This update covers 9 crystals that contain caesium, with the density, band gap and volume per atom of each calculated with r2SCAN in VASP 6.6.1.

```
crystal                     density (g/cm³)  band gap (eV)  volume per atom (Å³)
CsNaYTlCl6 (F-43m)                      3.7          4.821                 30.00
Cs2NaBiCl6 (Fm-3m)                      3.7          4.208                 31.98
Cs2AgPCl6 (Fm-3m)                       3.8          1.117                 27.31
CsAsF6 (R-3m)                           3.8          6.471                 17.43
CsRbPtCl6 (F-43m)                       4.0          2.196                 29.05
Cs3As (P6_3/mmc)                        4.2          0.000                 47.14
CsHgCl3 (cubic perovskite)              4.8          0.000                 30.29
CsKAg2F6 (I422)                         5.0          0.000                 16.75
CsLaBi2O7 (P4/mmm)                      6.9          0.000                 17.52
```

On the whole, the density goes down as the band gap goes up, although some crystals may not fit the trend. The trend does not hold for CsAsF6 compared with Cs2NaBiCl6. With 6.471 eV against 4.208 eV, CsAsF6 has the larger band gap, but its density of 3.8 g/cm³ is higher than that of Cs2NaBiCl6, which is 3.7 g/cm³.